Computed density and volume per atom for crystals of four elements

Using MACE at the MACE-MPA-0+D3(BJ) level, I obtained the density and volume per atom for 10 crystals of four elements, as tabulated below.

| crystal | density (g/cm³) | volume per atom (Å³) |
|---|---|---|
| HfTi2SnO8 (Imm2) | 6.3 | 11.487 |
| Mg2SiH2O5 (Imm2) | 2.2 | 11.718 |
| CaTaSbO6 (F-43m) | 6.0 | 13.563 |
| Ba2ZrSnO6 (Fm-3m) | 6.5 | 14.734 |
| Ba2Al3GaO8 (P3) | 4.2 | 15.450 |
| AgCNO (Cmcm) | 4.0 | 15.530 |
| W2Mo2Se5S3 (P3m1) | 7.5 | 19.508 |
| Zr2BrN2Cl (Pmm2) | 4.4 | 20.630 |
| ZrHfBr2N2 (Pmm2) | 6.1 | 20.823 |
| Al2Ga4Sb3P3 (P-4m2) | 4.6 | 24.019 |

I find the largest volume per atom for Al2Ga4Sb3P3 and the smallest for HfTi2SnO8, at 24.019 Å³ and 11.487 Å³ respectively. The volume per atom does not follow the density in any clear way here. I obtain each density as the mean atomic mass in u over the volume per atom in Å³, multiplied by 1.6605 to convert to g/cm³. Among the crystals, 6 contain oxygen. Their mean volume per atom is 13.747 Å³, compared with 21.245 Å³ for the others.

Some of these crystals exist only on paper, and calculations like mine do not show whether all of them can be made.